This table covers 12 point defects in crystals that contain silicon. It shows density of states near the Fermi level and change in volume per atom. Each value is an r2SCAN result from VASP.

```
crystal	crystal structure	defect	DOS within 0.4 eV of the Fermi level (states/eV per atom)	change in volume (%)
Ti4Si3Ge	Fmmm	Al-doped, cell of 32 atoms	0.550	-0.227
V5SiB2	I4/mcm	C-doped, cell of 32 atoms	0.390	-0.738
LaIrSi3	I4mm	3.7% Al	0.299	0.393
Si4Ge3C	P-43m	25% Al	0.253	1.586
ZrCuSiAs	P4/nmm	12.5% Ni	0.239	-0.697
TaSiAs	P4/nmm	Hf-doped, cell of 24 atoms	0.234	1.034
Si4Ge3Sn	P3m1	25% Al	0.232	3.376
SiGeSn	P3m1	Sb-doped, cell of 24 atoms	0.202	0.383
Si5C3	Pm	Bi-doped, cell of 32 atoms	0.161	2.233
Si2GeSn2	Imm2	12.5% In	0.135	2.824
CaSi2	R-3m	Ga-doped, cell of 24 atoms	0.133	0.852
Si3GeC2	Cm	In-doped, cell of 24 atoms	0.092	3.530
```

Of all the crystals here, In-doped Si3GeC2 has the largest change in volume per atom. Its value is 3.530 %. The smallest change in volume per atom is that of C-doped V5SiB2, -0.738 %. Change in volume per atom and density of states near the Fermi level tend to move in opposite directions. Where the change in volume per atom is larger, the density of states near the Fermi level is mostly lower. Not every crystal fits. Si4Ge3C with 25% Al has a larger change in volume per atom than Sb-doped SiGeSn (1.586 % against 0.383 %), but a higher density of states near the Fermi level (0.253 states/eV per atom against 0.202 states/eV per atom). Group the crystals by whether they contain carbon. There are 3 that do, with a mean change in volume per atom of 2.450 %. The others have a mean of 0.800 %.